For 6 films with (110) faces we calculated the density of states near the Fermi level and mean nearest-neighbour distance with PBE, using VASP, and collected the results in the table below.

| crystal | crystal structure | film | DOS within 0.2 eV of the Fermi level (states/eV per atom) | mean nearest-neighbour distance (Å) |
|---|---|---|---|---|
| Hf2TiC3(110) | – | 10 Å, Ti at the surface | 0.321 | 2.1793 |
| BaMg2N2(110) | P2/m | 8.0 Å | 0.187 | 2.1747 |
| Hf6C5(110) | C2/m | 9.4 Å | 0.440 | 2.1838 |
| Ni5Pd2(110) | – | 9 Å, Pd at the surface | 1.630 | 2.4769 |
| NiRu(110) | P4/mmm | 9.2 Å | 1.601 | 2.5291 |
| AlGa2Co3(110) | – | 12 Å, Al at the surface | 0.602 | 2.4538 |

Of the crystals listed, NiRu(110) has the largest mean nearest-neighbour distance (2.5291 Å) and BaMg2N2(110) the smallest (2.1747 Å). Across the table, a larger mean nearest-neighbour distance tends to go with a higher density of states near the Fermi level. NiRu(110) and Ni5Pd2(110) are an example where the tendency fails: the mean nearest-neighbour distance of NiRu(110) is larger (2.5291 Å against 2.4769 Å), and still its density of states near the Fermi level, 1.601 states/eV per atom, is lower than the 1.630 states/eV per atom found for Ni5Pd2(110).